## Crystals of four elements: calculated minimum direct gaps

Below are calculated values of the minimum direct gaps for 8 crystals of four elements. The method is ωB97X, and the program is VASP 6.6.1. The crystal structures had been relaxed with r2SCAN before these calculations. Unlike the other columns, the mean atomic mass comes from the formula alone.

\begin{tabular}{lrrr}
\hline
crystal & structure & minimum direct gap (eV) & mean atomic mass (u) \\
\hline
LaYSc2O6 & P4/mmm & 9.0 & 41 \\
Al3Ga2As3P2 & R3m & 8.2 & 51 \\
Al3B2As3P2 & R3m & 7.1 & 39 \\
Al2GaAsP2 & P3m1 & 7.1 & 43 \\
Al2InAsP2 & P3m1 & 7.0 & 51 \\
ZnCdSeS & R3m & 6.5 & 72 \\
ZnHgSeS & R3m & 5.5 & 94 \\
CdCu2SiTe4 & Ama2 & 5.3 & 97 \\
\hline
\end{tabular}

At the top of the range in minimum direct gap stands LaYSc2O6, with 9.0 eV. At the bottom stands CdCu2SiTe4, with 5.3 eV. In most cases, a higher mean atomic mass goes with a smaller minimum direct gap. The tendency fails for Al3Ga2As3P2 and Al3B2As3P2. Of the two, Al3Ga2As3P2 has the higher mean atomic mass, with 51 u against 39 u. But the minimum direct gap of Al3Ga2As3P2 is larger: 8.2 eV against 7.1 eV.